### Table of maximum shift of a host atom, defect formation energy and outward shift of the neighbours for point defects in crystals that contain oxygen

Using SevenNet with SevenNet-l3i5+D3(BJ), we calculated the maximum shift of a host atom, defect formation energy and outward shift of the neighbours for 8 point defects in crystals that contain oxygen. The table shows what came out.

| crystal | crystal structure | defect | max. shift of a host atom (Å) | defect formation energy (eV) | mean outward shift of neighbours (Å) |
|---|---|---|---|---|---|
| CdSnO3 | C2/m | Sn-on-Cd antisite, cell of 30 atoms | 0.10 | -0.2 | 0.0 |
| ZrHf3O8 | I-42m | Zr-on-Hf antisite (site 1 of 2), cell of 24 atoms | 0.03 | 0.6 | 0.0 |
| BaCuB2O5 | C2 | O vacancy (site 1 of 3), cell of 26 atoms | 0.78 | 5.1 | -0.3 |
| LaTaSi2O8 | I-4m2 | O vacancy (site 1 of 2), cell of 35 atoms | 0.25 | 5.3 | -0.2 |
| ZrHf2TiO8 | Pm | O vacancy (next to 1 Hf and 2 Zr), cell of 23 atoms | 0.29 | 5.9 | 0.1 |
| AlGaCu2O4 | P-3m1 | Al vacancy, cell of 31 atoms | 0.13 | 9.6 | 0.1 |
| Ga4CdO7 | C2/c | Ga vacancy (site 2 of 2), cell of 23 atoms | 0.51 | 9.7 | 0.1 |
| Ba4Ti2PtO10 | Cmce | Ti vacancy, cell of 33 atoms | 0.42 | 12.6 | 0.2 |

The largest outward shift of the neighbours belongs to the Ti vacancy in Ba4Ti2PtO10 (0.2 Å). The smallest outward shift of the neighbours belongs to the O vacancy in BaCuB2O5 (-0.3 Å). Crystals with a higher defect formation energy mostly have a larger outward shift of the neighbours as well. Not every pair fits. The O vacancy in BaCuB2O5 has a defect formation energy of 5.1 eV and the Sn-on-Cd antisite in CdSnO3 one of -0.2 eV, so the defect formation energy of the O vacancy in BaCuB2O5 is higher, but the outward shift of the neighbours of the O vacancy in BaCuB2O5 is smaller: -0.3 Å, compared with 0.0 Å for the Sn-on-Cd antisite in CdSnO3.